In the table below, 11 crystals with the fluorite structure are listed together with their longitudinal speed of sound, lattice parameter a and maximum zone-centre phonon frequency without LO shift, which were calculated with PET-MAD-S 1.6 using UPET 0.3.1.

```
crystal  longitudinal speed of sound (km/s)   a (Å)  max. phonon at Γ, no LO shift (cm⁻¹)
ZrO2                                  8.234  5.0831                                   576
HfO2                                  6.262  5.0535                                   599
YH2                                   5.607  5.2144                                  1036
CoSi2                                 6.965  5.3092                                   306
PtSn2                                 3.197  6.4791                                   137
PtPb2                                 2.791  6.7681                                   102
LaH2                                  4.372  5.6732                                   933
LiGa2                                 3.321  5.8720                                   432
NiSi2                                 7.554  5.3697                                   329
LuH2                                  4.685  4.9787                                  1245
PbF2                                  3.716  5.9286                                   252
```

LuH2 is found to have the highest maximum zone-centre phonon frequency without LO shift in the table (1245 cm⁻¹), while PtPb2 has the lowest (102 cm⁻¹). A larger lattice parameter a tends to go with a lower maximum zone-centre phonon frequency without LO shift in this table. This does not hold for YH2 and HfO2. The lattice parameter a of YH2 is larger (5.2144 Å against 5.0535 Å), but its maximum zone-centre phonon frequency without LO shift is higher (1036 cm⁻¹ against 599 cm⁻¹). The tendency is also not followed by LaH2 and ZrO2. For LaH2, the lattice parameter a (5.6732 Å) is larger than for ZrO2 (5.0831 Å), but the maximum zone-centre phonon frequency without LO shift (933 cm⁻¹) is higher than for ZrO2 (576 cm⁻¹). For the 3 crystals that contain hydrogen, the mean maximum zone-centre phonon frequency without LO shift is 1071 cm⁻¹. For the remaining crystals it is 342 cm⁻¹.